# Defect formation energy and density of states near the Fermi level for point defects in crystals that contain ruthenium

I calculated the defect formation energy and density of states near the Fermi level of 15 point defects in crystals that contain ruthenium with PBEsol, using Quantum ESPRESSO 7.5, and put the results in the table below.

| crystal | crystal structure | defect | defect formation energy (eV) | DOS within 0.4 eV of the Fermi level (states/eV per atom) |
|---|---|---|---|---|
| TiNbRu2O8 | Cmm2 | Nb-on-Ru antisite (site 1 of 2), cell of 24 atoms | -5.080 | 0.30 |
| Al2CuRu | Cmmm | Al-on-Ru antisite (next to 8 Al, 3 Cu and 3 Ru), cell of 32 atoms | 1.782 | 0.30 |
| Al4CoNiRu2 | R-3m | Ni vacancy, cell of 31 atoms | 2.162 | 0.33 |
| BaRu2P2 | I4/mmm | Ru vacancy, cell of 24 atoms | 2.264 | 0.43 |
| BaSrRu2O6 | Amm2 | Ru interstitial, cell of 31 atoms | 2.855 | 0.44 |
| ZrRuP | P-62m | P vacancy (next to 6 Ru and 3 Zr), cell of 26 atoms | 2.708 | 0.48 |
| LaRu2Si2 | I4/mmm | La vacancy, cell of 24 atoms | 5.145 | 0.51 |
| Al6Ni2IrRu3 | P4mm | Al vacancy (next to 6 Al, 2 Ir, 2 Ni and 4 Ru), cell of 23 atoms | 3.845 | 0.52 |
| TiRuO4 | P-42_1m | Ti vacancy, cell of 23 atoms | 9.453 | 0.60 |
| AlRu | CsCl type | Ru vacancy, cell of 31 atoms | 0.485 | 0.72 |
| Ru | hcp | C interstitial, cell of 37 atoms | 1.726 | 0.77 |
| PtRu2 | Immm | Ru-on-Pt antisite, cell of 27 atoms | 0.263 | 0.92 |
| Ir6Ru | C2/m | Ir vacancy (next to 11 Ir and 1 Ru), cell of 27 atoms | 2.156 | 0.95 |
| Ru6WMo | P-6m2 | Ru vacancy (site 2 of 2), cell of 23 atoms | 3.027 | 0.98 |
| Pt5Ru3 | C2/m | Ru-on-Pt antisite (next to 7 Pt and 5 Ru), cell of 24 atoms | -0.063 | 1.05 |

As far as I can tell, the density of states near the Fermi level doesn't follow the defect formation energy here, in either direction. The Ni vacancy in Al4CoNiRu2 and the Ir vacancy in Ir6Ru have nearly the same defect formation energy (2.162 eV and 2.156 eV), but their density of states near the Fermi level differs clearly: 0.33 states/eV per atom against 0.95 states/eV per atom. The defect energies are for neutral defects, with atoms exchanged with the pure elements.